Computed volume per atom, formation energy and lattice parameter c for crystals of space group P2_1/c that contain nitrogen

Using SIESTA with PBE, we computed the volume per atom, formation energy and lattice parameter c of 6 crystals of space group P2_1/c that contain nitrogen, and the table reports the results.

\begin{tabular}{lrrr}
\hline
crystal & volume per atom (Å³) & formation energy (eV/atom) & c (Å) \\
\hline
LiScBr2N2 & 23.9 & -1.1067 & 7.612 \\
LiScN2Cl2 & 20.4 & -1.2603 & 7.216 \\
ZnGeN2 & 12.5 & -0.2238 & 5.564 \\
TiMoN & 12.2 & -0.9605 & 5.096 \\
LiScN2F2 & 12.1 & -2.0485 & 5.603 \\
TaNO & 10.9 & -2.0745 & 5.230 \\
\hline
\end{tabular}

The lattice parameter c ranges from 5.096 Å for TiMoN to 7.612 Å for LiScBr2N2. Crystals with a larger lattice parameter c tend to have a larger volume per atom as well, although the trend is not strict.

LiScN2F2 runs against this trend. Its lattice parameter c is larger than that of ZnGeN2 (5.603 Å against 5.564 Å), yet its volume per atom is smaller (12.1 Å³ against 12.5 Å³). Taking only the 3 crystals that contain scandium, the mean lattice parameter c comes to 6.810 Å. Over all other entries it is 5.297 Å.